Computed maximum zone-centre phonon frequency without LO shift, density and volume per atom of crystals that contain silver

Calculated maximum zone-centre phonon frequency without LO shift, density and volume per atom are given here for 18 crystals that contain silver. The method is SevenNet-l3i5, and the program is SevenNet.

| crystal | max. phonon at Γ, no LO shift (cm⁻¹) | density (g/cm³) | volume per atom (Å³) |
|---|---|---|---|
| Y6MgAg (P-6m2) | 151 | 4.7 | 29.17 |
| Y6ZnAg (P-6m2) | 150 | 5.4 | 27.35 |
| BaZrAg2Te4 (Cmm2) | 231 | 5.5 | 35.87 |
| Cu3Ag2Se4 (P-43m) | 241 | 6.0 | 22.14 |
| CaZrAg2Te4 (Cmm2) | 177 | 6.1 | 29.13 |
| CaCoAgAs2 (I-4m2) | 218 | 6.2 | 19.13 |
| AgSbTeSe (P3m1) | 139 | 6.7 | 27.01 |
| AgBiS2 (R-3m) | 239 | 7.0 | 22.65 |
| LaTa2AgO7 (P4/mmm) | 837 | 7.1 | 15.23 |
| CoAgAs2 (P-3m1) | 243 | 7.6 | 17.31 |
| MgMnCo2Ag2 (P2_1/m) | 299 | 7.8 | 14.59 |
| In3CuAg (P3m1) | 138 | 7.9 | 21.79 |
| MgAg4Ge (P-6m2) | 241 | 8.0 | 18.37 |
| CdAg2Ge (Heusler) | 123 | 8.5 | 19.49 |
| AgAuO2 (R-3m) | 487 | 9.0 | 15.54 |
| ZnAg3 (Cu3Au type) | 151 | 9.4 | 17.20 |
| CoAg (Cmmm) | 225 | 9.5 | 14.53 |
| Zn2AgAuPd2 (P-6m2) | 192 | 11.3 | 15.90 |

In most pairs of crystals, the one with the higher density has the smaller volume per atom. One exception is CdAg2Ge. Its density of 8.5 g/cm³ exceeds the 7.1 g/cm³ of LaTa2AgO7. Its volume per atom, 19.49 Å³, is nevertheless larger than the 15.23 Å³ of LaTa2AgO7. The atoms of CdAg2Ge weigh 100.2 u on average. Those of LaTa2AgO7 weigh 65.5 u. This is why CdAg2Ge is denser, even with more room per atom. Density is the mean atomic mass divided by the volume per atom. ZnAg3 and MgMnCo2Ag2 form another exception. ZnAg3 has the higher density of the two, at 9.4 g/cm³ against 7.8 g/cm³. Its volume per atom, however, is larger than that of MgMnCo2Ag2, at 17.20 Å³ against 14.59 Å³. ZnAg3 has the larger volume per atom of the two. It is still the denser one. Its atoms are heavier on average, at 97.2 u against 68.8 u for MgMnCo2Ag2. Density is the mean atomic mass divided by the volume per atom, so this explains the difference. The crystals CaZrAg2Te4 and CaCoAgAs2 have nearly the same density, 6.1 g/cm³ and 6.2 g/cm³. Their volume per atom differs clearly, with 29.13 Å³ for CaZrAg2Te4 and 19.13 Å³ for CaCoAgAs2.